We calculated the minimum direct gaps of 10 crystals of space group I-42m that contain oxygen at the PBE level with CP2K 2026.2. The values are listed in the table below. All calculations used structures that had been relaxed beforehand with PBEsol. The mean atomic mass is fixed by the chemical formula and is therefore not a result of the calculations.

| crystal | mean atomic mass (u) | minimum direct gap (eV) |
|---|---|---|
| ZrHf3O8 | 62.9 | 4.57 |
| KHf2SbO6 | 61.4 | 1.89 |
| Ba6TiSiO10 | 58.9 | 2.93 |
| ZrHf2TiO8 | 52.0 | 3.55 |
| BaCaSn2O6 | 51.1 | 1.63 |
| GeSn3O8 | 46.4 | 0.99 |
| BaCaZr2O6 | 45.6 | 3.83 |
| ScAl2GaO6 | 26.5 | 2.30 |
| CaMgTi2O6 | 25.6 | 2.43 |
| Na3VO4 | 23.0 | 4.13 |

The data do not reveal any clear connection between the minimum direct gap and the mean atomic mass. The 3 crystals that contain zirconium have a mean minimum direct gap of 3.98 eV, compared with 2.33 eV for the remainder. The values of minimum direct gap span the interval between 0.99 eV, for GeSn3O8, and 4.57 eV, for ZrHf3O8.